Films with (11-20) faces that contain selenium: surface energy and mean nearest-neighbour distance

For 10 films with (11-20) faces that contain selenium I ran PET-OMAD-S calculations in UPET 0.3.1. The table gives the resulting surface energy and mean nearest-neighbour distance.

| crystal | crystal structure | film | surface energy (J/m²) | mean nearest-neighbour distance (Å) |
|---|---|---|---|---|
| GeSb2Se4(11-20) | R-3m | 3.8 Å | 0.049 | 2.50 |
| ZnCdSe2(11-20) | P3m1 | 8.4 Å | 0.277 | 2.45 |
| PtTeSe(11-20) | P3m1 | 7.8 Å | 0.998 | 2.50 |
| CdPbTeSe(11-20) | R3m | 8.5 Å | 0.286 | 2.73 |
| ScTlSe2(11-20) | R-3m | 7.8 Å | 0.521 | 2.71 |
| Zn2SeS(11-20) | R3m | 5.8 Å | 0.463 | 2.30 |
| MgSe(11-20) | wurtzite | 8.4 Å | 0.443 | 2.52 |
| HgSe(11-20) | wurtzite | 6.5 Å | 0.169 | 2.59 |
| Zn3Te2Se(11-20) | P3m1 | 4.3 Å | 0.264 | 2.47 |
| Cd3Te2Se(11-20) | P3m1 | 4.5 Å | 0.227 | 2.66 |

There is no obvious link between the surface energy and the mean nearest-neighbour distance in these data. The mean nearest-neighbour distance ranges from 2.30 Å for Zn2SeS(11-20) to 2.73 Å for CdPbTeSe(11-20).